Maximum shift of a host atom and outward shift of the neighbours for a set of point defects in crystals that contain indium

The table lists the maximum shift of a host atom and outward shift of the neighbours of 9 point defects in crystals that contain indium, calculated with PET-OMat-S in UPET.

| crystal | crystal structure | defect | max. shift of a host atom (Å) | mean outward shift of neighbours (Å) |
|---|---|---|---|---|
| GaInN2 | P-4m2 | Ga vacancy, −0.5% biaxial strain in the (001) plane, cell of 31 atoms | 0.343 | 0.342 |
| In2TeSe | P4/mmm | Se-on-In antisite (next to 4 Se and 2 Te), cell of 32 atoms | 0.351 | 0.161 |
| Sc5InN6 | Cmmm | Sc vacancy (site 3 of 3), cell of 23 atoms | 0.162 | 0.137 |
| GaIn5Se6 | – | Ga-on-Se antisite (site 5 of 6), sheet, cell of 36 atoms | 0.216 | 0.133 |
| YSc2In3N6 | Cm | Sc-on-In antisite (site 1 of 3), cell of 24 atoms | 0.078 | -0.048 |
| InCuO2 | R-3m | Cu-on-In antisite, −2% biaxial strain in the (0001) plane, cell of 28 atoms | 0.075 | -0.071 |
| In3Sb2P | Imm2 | P vacancy, cell of 29 atoms | 0.540 | -0.091 |
| Al3InSb4 | Amm2 | Al-on-In antisite, cell of 32 atoms | 0.129 | -0.122 |
| Al2In2P3N | P3m1 | N-on-P antisite (next to 4 Al), cell of 32 atoms | 0.367 | -0.319 |

The largest maximum shift of a host atom in the table belongs to the P vacancy in In3Sb2P, 0.540 Å, the smallest to the Cu-on-In antisite in InCuO2, 0.075 Å. Sorting by outward shift of the neighbours leaves the maximum shift of a host atom without any clear pattern.